# Table of electronic permittivity and formation energy: crystals of three elements

The table lists the electronic permittivity and formation energy of 9 crystals of three elements, calculated with r2SCAN in the unnamed code.

```
crystal  structure  electronic relative permittivity  formation energy (eV/atom)
ZrHfO4       P-4m2                               4.9                       -3.74
HfSi5N8       R-3m                               5.7                       -1.02
BaSr5O6      P-62m                               3.7                       -2.85
GaAlN2       P-4m2                               4.8                       -1.13
LaNbO4        C2/m                               4.1                       -3.27
Rb3NbO8      I-42m                               2.7                       -1.53
Si3CO8        C2/m                               3.9                       -1.91
ThZr2O6      P-31m                               4.3                       -3.77
ScGaO3        R-3c                               4.5                       -2.84
```

Of all entries, HfSi5N8 reaches the highest electronic permittivity (5.7) and Rb3NbO8 the lowest (2.7). In this table, the electronic permittivity and the formation energy show no clear relation.